Results for films with (001) faces: surface energy and mean nearest-neighbour distance

Below are the surface energy and mean nearest-neighbour distance of 8 films with (001) faces, all calculated with MEAM using LAMMPS.

\begin{tabular}{lrrrr}
\hline
crystal & crystal structure & film & surface energy (J/m²) & mean nearest-neighbour distance (Å) \\
\hline
Li(001) & fcc & 19.4 Å & 0.4 & 3.0891 \\
Al2Ni(001) & Immm & 12.0 Å & 1.1 & 2.5367 \\
Cu2Pt(001) & I4/mmm & 9.8 Å & 1.2 & 2.5709 \\
CoCu2(001) & I4/mmm & 22.5 Å & 1.4 & 2.5225 \\
Ni2Pt(001) & Immm & 15.5 Å & 1.7 & 2.5258 \\
Ti(001) & fcc & 4.1 Å & 2.4 & 2.6709 \\
Fe(001) & bcc & 9.9 Å & 2.5 & 2.4741 \\
Rh(001) & fcc & 3.8 Å & 2.9 & 2.6870 \\
\hline
\end{tabular}

Across the table, the surface energy and the mean nearest-neighbour distance vary without a clear pattern between them. The highest surface energy in the table belongs to Rh(001) (2.9 J/m²), the lowest to Li(001) (0.4 J/m²).